## Computed minimum direct gap and electron affinity across films that contain bromine

For 6 films that contain bromine, we calculated the minimum direct gap and electron affinity using LDA as implemented in VASP 6.6.1, and the results are collected here. We used structures previously relaxed at the PBEsol level.

```
crystal          crystal structure                     film  minimum direct gap (eV)  electron affinity (eV)
CuAgBrCl(11-20)               P3m1                    7.9 Å                     1.08                   4.733
TlSbPBr(11-20)                 R3m                    7.9 Å                     1.15                   3.432
Sr2Ca2H7Br(010)                  –  14 Å, Br at the surface                     3.09                   3.103
Cs3I2Br(110)                P4/mmm                    6.3 Å                     3.56                   1.759
CsRbSiI5Br(010)               Imm2                   15.9 Å                     0.23                   5.533
GaAgBrN(11-20)                 R3m                   10.0 Å                     0.66                   5.798
```

Among these crystals, GaAgBrN(11-20) has the largest electron affinity (5.798 eV) and Cs3I2Br(110) the smallest (1.759 eV). As a general tendency, the electron affinity is smaller in crystals whose minimum direct gap is larger. The trend does not hold for GaAgBrN(11-20) and CsRbSiI5Br(010). Although GaAgBrN(11-20) has the larger minimum direct gap (0.66 eV versus 0.23 eV), its electron affinity of 5.798 eV is larger than the 5.533 eV of CsRbSiI5Br(010).